Crystals of space group I-4m2 and their calculated elastic constant C12 and elastic constant C44

For 12 crystals of space group I-4m2, the elastic constant C12 and elastic constant C44 were calculated with PET-OMAD-S, using UPET 0.3.1, and the results are collected in the table.

| crystal | C12 (GPa) | C44 (GPa) |
|---|---|---|
| SiGe4Sn | 27.80 | 39.5 |
| Ge5C | 45.06 | 55.3 |
| AlIn2As2P | 27.73 | 38.7 |
| In3AsN2 | 71.34 | 40.3 |
| Ga3SbP2 | 28.00 | 46.0 |
| TiAlN | 128.21 | 84.5 |
| TiWC | 145.25 | 80.3 |
| Si5Ge | 35.63 | 60.6 |
| MgScSe2I | 27.65 | 14.8 |
| MgHg2S3 | 37.83 | 23.8 |
| In7SbAs6 | 23.69 | 32.4 |
| TiSi2C3 | 51.18 | 54.4 |

The elastic constant C12 and the elastic constant C44 move mostly in the same direction: a higher elastic constant C12 usually goes with a higher elastic constant C44. The tendency does not hold for In3AsN2 compared with Si5Ge. With 71.34 GPa its elastic constant C12 is higher than the 35.63 GPa of Si5Ge, while its elastic constant C44 of 40.3 GPa is lower than 60.6 GPa. The tendency is broken by MgHg2S3 and SiGe4Sn as well. Here the higher elastic constant C12 belongs to MgHg2S3, 37.83 GPa as opposed to 27.80 GPa, whereas the elastic constant C44 is lower for MgHg2S3 (23.8 GPa) than for SiGe4Sn (39.5 GPa). If only the 3 crystals that contain titanium are taken, the mean elastic constant C12 is 108.21 GPa. For the crystals that remain it is 36.08 GPa.